The table lists the volume per atom, band gap and density of 7 crystals of space group Cm, calculated with PBEsol in the unnamed plane-wave code.

```
crystal     volume per atom (Å³)  band gap (eV)  density (g/cm³)
LuAlGa2O6                  11.77          2.439            6.172
AlGa2BN4                    9.69          2.810            4.995
La2C2SO                    20.33          1.963            4.763
Al2GaSb2As                 26.75          0.750            4.574
TaW2Si3Ge3                 14.45          0.000           10.863
AlGaIn4P6                  23.57          0.963            4.355
Hg3SeS2                    26.47          0.000            7.787
```

Dividing the table by whether the crystals contain gallium gives 4 crystals with a mean band gap of 1.740 eV and a remainder with a mean of 0.654 eV. Crystals with a larger band gap tend to have a smaller volume per atom. Compare AlGaIn4P6 and TaW2Si3Ge3. The band gap is larger for AlGaIn4P6 (0.963 eV) than for TaW2Si3Ge3 (0.000 eV), while the volume per atom is larger for AlGaIn4P6 (23.57 Å³) than for TaW2Si3Ge3 (14.45 Å³). Calculations with PBEsol typically give band gaps smaller than those measured.